**Calculated net spin moment per atom, mean nearest-neighbour distance and density of crystals of space group I4/mmm**

PBEsol calculations in VASP 6.6.1 give the net spin moment per atom, mean nearest-neighbour distance and density shown below for 13 crystals of space group I4/mmm.

| crystal | net moment per atom (μB) | mean nearest-neighbour distance (Å) | density (g/cm³) |
|---|---|---|---|
| CeAl4 | 0.123 | 2.688 | 4.155 |
| CrNi3 | 0.292 | 2.443 | 8.999 |
| Rb3CrF6 | 0.300 | 2.144 | 3.668 |
| TiAu2 | 0.096 | 2.788 | 14.891 |
| VO2 | 0.321 | 1.762 | 1.982 |
| CeGa2Ir2 | 0.123 | 2.610 | 12.456 |
| PrNi2B2C | 0.348 | 1.860 | 7.467 |
| Co2Ir | 0.000 | 2.485 | 14.679 |
| LuFe2Pb2 | 0.968 | 2.730 | 11.434 |
| CeAg2Ge2 | 0.156 | 2.654 | 8.508 |
| FeSiGe | 0.035 | 2.365 | 6.624 |
| K2CuF4 | 0.000 | 2.171 | 3.436 |
| GdRu2Ge2 | 1.415 | 2.581 | 9.592 |

With 2.788 Å, TiAu2 tops the table in mean nearest-neighbour distance. At the bottom is VO2, with 1.762 Å. Crystals whose mean nearest-neighbour distance is larger tend to have a higher density as well. This does not hold for CeAl4 and CrNi3. Although CeAl4 has the larger mean nearest-neighbour distance (2.688 Å against 2.443 Å), its density of 4.155 g/cm³ is lower than the 8.999 g/cm³ of CrNi3.